Effective electron mass, elastic constant C11 and c-axis phonon-limited hole mobility at 300 K of crystals that contain gallium

Using r2SCAN in VASP, effective electron mass, elastic constant C11 and c-axis phonon-limited hole mobility at 300 K were calculated for 7 crystals that contain gallium, and the table gives the results. Mobilities combine HSE06 bands (VASP) with GGA electron–phonon couplings (Quantum ESPRESSO).

| crystal | electron mass (mₑ) | C11 (GPa) | c-axis phonon-limited hole mobility at 300 K (cm²/(V s)) |
|---|---|---|---|
| AlGa2As3 (P3m1) | 0.1 | 146 | 282 |
| GaInP2 (P-4m2) | 0.1 | 143 | 227 |
| Al2GaSb3 (I-4m2) | 0.1 | 106 | 596 |
| AlGa2As3 (I-4m2) | 0.1 | 145 | 310 |
| AlGa2P3 (P3m1) | 0.4 | 173 | 148 |
| GaAgO2 (R-3m) | 0.3 | 262 | 26 |
| AlGa2Sb3 (I-4m2) | 0.1 | 105 | 744 |

On the whole, the crystals with a higher c-axis phonon-limited hole mobility at 300 K are those with a lower elastic constant C11, with some exceptions. Against the trend, the elastic constant C11 of AlGa2As3 (P3m1) (146 GPa) is higher than that of GaInP2 (143 GPa), even though the c-axis phonon-limited hole mobility at 300 K of AlGa2As3 (P3m1) is higher, 282 cm²/(V s) against 227 cm²/(V s).